Using VASP with PBE, I calculated the band gap, effective hole mass and volume per atom of 8 crystals of space group C2, and these are the values. The mean atomic mass is not a calculated result but follows from the formula.

| crystal | mean atomic mass (u) | band gap (eV) | hole mass (mₑ) | volume per atom (Å³) |
|---|---|---|---|---|
| MgZn2Cd3Hg2Te8 | 120 | 0.48 | 0.12 | 34.35 |
| Al5Sb2P3 | 47 | 1.25 | 0.33 | 24.13 |
| YSc2Al2InN6 | 36 | 1.50 | 0.44 | 11.42 |
| ZnHg2S3 | 94 | 1.59 | 0.84 | 25.32 |
| BiSbS3 | 85 | 1.28 | 1.06 | 28.99 |
| LuYTa2O8 | 63 | 4.05 | 1.88 | 12.26 |
| YScTaNbO8 | 45 | 3.50 | 2.01 | 11.92 |
| Mg3ZnGe4O12 | 31 | 2.25 | 2.06 | 11.36 |

Of all entries, MgZn2Cd3Hg2Te8 shows the largest volume per atom, at 34.35 Å³, while the smallest volume per atom belongs to Mg3ZnGe4O12, at 11.36 Å³. In general, where the volume per atom is larger, the mean atomic mass tends to be higher too. This does not hold for Al5Sb2P3 and LuYTa2O8. With 24.13 Å³ against 12.26 Å³, Al5Sb2P3 has the larger volume per atom, yet its mean atomic mass is lower: 47 u against 63 u. For the 3 crystals that contain oxygen, the volume per atom averages 11.85 Å³, while the others average 24.84 Å³. Some of these crystals exist only on paper, and calculations like these do not tell whether all of them can be made.